### Lattice thermal conductivity at 300 K and volume per atom of crystals of three elements

Using PET-OMat-S+D3(BJ) in UPET 0.3.1, we calculated the lattice thermal conductivity at 300 K and volume per atom of 11 crystals of three elements, and the results are listed below. Unlike the other columns, the mean atomic mass comes straight from the formula rather than from the calculations.

| crystal | structure | lattice thermal conductivity at 300 K (W/(m K)) | volume per atom (Å³) | mean atomic mass (u) |
|---|---|---|---|---|
| Rb2PtTe2 | Immm | 2 | 34.1 | 124 |
| Zn2CdTe3 | P3m1 | 3 | 30.3 | 104 |
| BeCd3Se4 | P-43m | 5 | 25.1 | 83 |
| In5AsP4 | Imm2 | 32 | 26.1 | 77 |
| ZnAl2Se4 | spinel | 8 | 21.0 | 62 |
| Al5InAs6 | C222 | 23 | 23.6 | 58 |
| LaYO3 | P-6m2 | 10 | 20.5 | 55 |
| HfGeO4 | I4_1/a | 11 | 10.4 | 53 |
| CaMg2As2 | P-3m1 | 7 | 22.6 | 48 |
| NiSi3P4 | I-42m | 37 | 17.0 | 33 |
| ZnAl2O4 | spinel | 26 | 9.6 | 26 |

The highest lattice thermal conductivity at 300 K in the table belongs to NiSi3P4 (37 W/(m K)). The lowest lattice thermal conductivity at 300 K belongs to Rb2PtTe2 (2 W/(m K)). On the whole, mean atomic mass and lattice thermal conductivity at 300 K pull in opposite directions here: where the mean atomic mass is higher, the lattice thermal conductivity at 300 K is usually lower. Counterexample: In5AsP4, mean atomic mass 77 u, lattice thermal conductivity at 300 K 32 W/(m K), against CaMg2As2, mean atomic mass 48 u, lattice thermal conductivity at 300 K 7 W/(m K). The mean atomic mass is higher for In5AsP4, the lattice thermal conductivity at 300 K higher.